The table below lists the maximum atomic spin moment and maximum gap near the Fermi level of 13 point defects in crystals that contain nitrogen. I calculated all values with r2SCAN in GPAW. Before these calculations, I relaxed the crystal structures with a different method, PBE.

```
crystal    crystal structure                                                              defect  max. spin moment of an atom (μB)  max. gap near the Fermi level (eV)
AlGa5N6                   Cm                          Ga vacancy (site 4 of 5), cell of 35 atoms                               0.3                               1.369
BN                     I-4m2  B vacancy, −2% biaxial strain in the (001) plane, cell of 31 atoms                               0.3                               3.387
Zn2GeSnN4                 Pc                                                             12.5% C                               0.2                               0.595
NaLiN2O6                 R-3                                          Cd-doped, cell of 40 atoms                               0.1                               2.955
Ge3N4                  I-43d                                          Sb-doped, cell of 28 atoms                               0.1                               1.028
SiGe5N8                   Pm                          Ge vacancy (site 1 of 5), cell of 27 atoms                               0.4                               1.296
Li4IN                   R-3m                                                              25% Ni                               0.8                               0.719
Si3Ge3N8                  Pm                                                             6.25% C                               0.2                               1.848
AlN              zinc blende                                                            12.5% Zn                               0.1                               3.464
GaN                rock salt                                    N interstitial, cell of 33 atoms                               0.1                               0.428
Si5GeN8                  I-4                                           O-doped, cell of 28 atoms                               0.2                               1.563
Si3N4                  I-43d                                        Si vacancy, cell of 27 atoms                               0.3                               3.378
AlGa2N3                 P3m1                                           C-doped, cell of 24 atoms                               0.2                               2.164
```

I find no clear connection between maximum gap near the Fermi level and maximum atomic spin moment among these crystals. If I take only the 5 crystals that contain germanium, the mean maximum gap near the Fermi level is 1.266 eV. Without them it is 2.233 eV.